Distance to the site's neighbours and gap between filled and empty levels of iron-doped crystals

We calculated the distance to the site's neighbours and gap between filled and empty levels of 12 iron-doped crystals with r2SCAN, using the unnamed code, and the results are collected in the following table.

| crystal | crystal structure | defect | mean distance to neighbours (Å) | gap between filled and empty levels (eV) |
|---|---|---|---|---|
| Y2Si2O7 | P2_1/m | Fe-doped, cell of 44 atoms | 1.77 | 1.2 |
| WO3 | P4/ncc | Fe-doped, cell of 32 atoms | 1.81 | 0.0 |
| Ge3N4 | P6_3/m | Fe-doped, cell of 42 atoms | 1.86 | 0.1 |
| SiC | P6_3mc | Fe-doped, cell of 48 atoms | 1.90 | 0.9 |
| SrSnO3 | Imma | Fe-doped, cell of 30 atoms | 1.96 | 0.0 |
| GaN | zinc blende | Fe-doped, cell of 32 atoms | 1.97 | 1.8 |
| Ni2SiO4 | spinel | Fe-doped, cell of 28 atoms | 2.10 | 0.5 |
| Mg2AlAgS4 | I-42m | Fe-doped, cell of 64 atoms | 2.36 | 0.9 |
| CdSiP2 | I-42d | Fe-doped, cell of 40 atoms | 2.40 | 0.8 |
| Zn3Hg2Se5 | R3m | Fe-doped, cell of 30 atoms | 2.48 | 0.0 |
| ZnHgSn2Sb4 | I-4 | Fe-doped, cell of 32 atoms | 2.62 | 0.0 |
| ZnAg2I4 | Pmn2_1 | Fe-doped, cell of 28 atoms | 2.64 | 0.9 |

The distance to the site's neighbours is largest for Fe-doped ZnAg2I4 (2.64 Å) and smallest for Fe-doped Y2Si2O7 (1.77 Å). No clear relation between the gap between filled and empty levels and the distance to the site's neighbours is apparent in these data. Those 3 crystals that contain zinc show a mean distance to the site's neighbours of 2.58 Å, whereas the others show 2.01 Å.